Table of Young's modulus, mean nearest-neighbour distance and Poisson's ratio for crystals of space group Cm

This table holds calculated Young's modulus, mean nearest-neighbour distance and Poisson's ratio for 10 crystals of space group Cm. I ran the calculations in UPET at the PET-MAD-S 1.6 level.

```
crystal,Young's modulus (GPa),mean nearest-neighbour distance (Å),Poisson's ratio
HfTa2NbC4,391,2.235,0.2404
SiGe,119,2.383,0.2451
Al6As5P,103,2.432,0.2534
Ta2Nb2N5,337,2.104,0.2866
In5Sb2As3,60,2.681,0.3003
ScGa2N3,190,1.965,0.3092
Mg2Zn2TeSe3,55,2.514,0.3167
W4MoN5,340,2.166,0.3298
Cu2GeS3,67,2.239,0.3475
ZrHf3Si4C8,159,1.957,0.3487
```

As a rule, the mean nearest-neighbour distance falls as the Young's modulus rises in this table, though not in every case. I note HfTa2NbC4 and ZrHf3Si4C8 as one departure from the rule. The Young's modulus of HfTa2NbC4 (391 GPa) is higher than that of ZrHf3Si4C8 (159 GPa), and still its mean nearest-neighbour distance, 2.235 Å, is larger than 1.957 Å. W4MoN5 and ScGa2N3 also go against the tendency: W4MoN5 has the higher Young's modulus (340 GPa against 190 GPa), yet its mean nearest-neighbour distance is larger than that of ScGa2N3 (2.166 Å against 1.965 Å). I split the table into the 3 crystals that contain nitrogen and the others. The mean Young's modulus is 289 GPa for the first group and 136 GPa for the second.